The data set covers 8 films with (100) faces. For each of them it gives the electron affinity, ionisation energy and minimum direct gap, calculated with AM05 using SIESTA 5.4.2. The geometries come from an earlier relaxation with r2SCAN.

| crystal | crystal structure | film | electron affinity (eV) | ionisation energy (eV) | minimum direct gap (eV) |
|---|---|---|---|---|---|
| YAl2N3(100) | P2_1/m | 11.1 Å | 2.2 | 2.4 | 0.24 |
| Sc3InN4(100) | I4/mmm | 6.8 Å | 2.4 | 3.7 | 1.24 |
| BaZn2P2(100) | I4/mmm | 7.9 Å | 3.3 | 3.6 | 0.33 |
| Si3Sn(100) | C2/m | 6.6 Å, H-capped | 3.5 | 4.6 | 1.23 |
| Al4GaSb5(100) | Imm2 | 8.7 Å | 3.8 | 4.6 | 0.82 |
| GaIn2Sb3(100) | Imm2 | 6.8 Å | 4.2 | 4.5 | 0.68 |
| In2CuAsSe2(100) | I-4m2 | 8.4 Å | 4.3 | 4.6 | 0.34 |
| GeSnO4(100) | I-4m2 | 5.8 Å | 5.0 | 6.1 | 1.43 |

The largest minimum direct gap in the table belongs to GeSnO4(100), at 1.43 eV, and the smallest to YAl2N3(100), at 0.24 eV. A larger minimum direct gap usually goes with a higher ionisation energy in this table, with some exceptions. Against this tendency, Sc3InN4(100) has a larger minimum direct gap than In2CuAsSe2(100) (1.24 eV against 0.34 eV) but a lower ionisation energy (3.7 eV against 4.6 eV).